Calculations with LDA, performed in CP2K 2026.2, yield the electron affinity and minimum direct gap of the 6 films with (110) faces listed below. Structural relaxation preceded the calculations and was carried out with PBE.

| crystal | crystal structure | film | electron affinity (eV) | minimum direct gap (eV) |
|---|---|---|---|---|
| SiGeO4(110) | C222_1 | 10.2 Å | 4.899 | 3.9 |
| BN(110) | zinc blende | 6.4 Å | 4.787 | 2.4 |
| GaAs(110) | zinc blende | 6.1 Å | 4.776 | 0.9 |
| ZrGeTe4(110) | Cmc2_1 | 3.8 Å | 4.075 | 1.1 |
| NaAlAsI(110) | Fmmm | 11.7 Å | 3.842 | 0.7 |
| SiGe(110) | zinc blende | 21.8 Å, H-capped | 3.469 | 0.8 |

The electron affinity and the minimum direct gap tend to rise together across the table. A counterexample is provided by GaAs(110) and ZrGeTe4(110). The electron affinity is 4.776 eV for GaAs(110) and 4.075 eV for ZrGeTe4(110), so that of GaAs(110) is larger. The minimum direct gap is 0.9 eV for GaAs(110) and 1.1 eV for ZrGeTe4(110), so that of GaAs(110) is smaller. With respect to the minimum direct gap, the extremes are SiGeO4(110) at 3.9 eV and NaAlAsI(110) at 0.7 eV.